Calculations with PBE in VASP were carried out for 9 crystals of space group Cc. The table gives the resulting lattice parameter a and Debye temperature. The mean atomic mass listed in the table is not a result of the calculations but follows directly from the chemical formula.

| crystal | a (Å) | mean atomic mass (u) | elastic Debye temperature (K) |
|---|---|---|---|
| LiPSe2 | 12.33 | 48.96 | 225 |
| HfGeN2O | 10.27 | 59.03 | 311 |
| ZrSiN2O | 10.17 | 32.66 | 497 |
| SnCO4 | 10.06 | 32.45 | 339 |
| SiSnN2O | 9.70 | 38.16 | 459 |
| TiSiN2O | 9.61 | 23.99 | 557 |
| BaSeS | 9.54 | 82.79 | 178 |
| AlAgSeS | 8.32 | 61.47 | 248 |
| GaCuSeS | 7.81 | 61.08 | 310 |

No crystal in the table exceeds the Debye temperature of TiSiN2O, which is 557 K, and none falls below that of BaSeS, which is 178 K. Crystals with a higher mean atomic mass tend to have a lower Debye temperature, although the relation is not strict. One departure from the trend concerns GaCuSeS and LiPSe2. With a mean atomic mass of 61.08 u, GaCuSeS lies above LiPSe2 at 48.96 u, but its Debye temperature, 310 K, is higher than that of LiPSe2, 225 K. With a mean atomic mass of 32.66 u, ZrSiN2O is close to SnCO4 (32.45 u). Their Debye temperatures, however, are clearly different: 497 K for ZrSiN2O and 339 K for SnCO4. Among the crystals in the table, 3 contain silicon. Their mean Debye temperature is 504 K, while that of the rest is 268 K.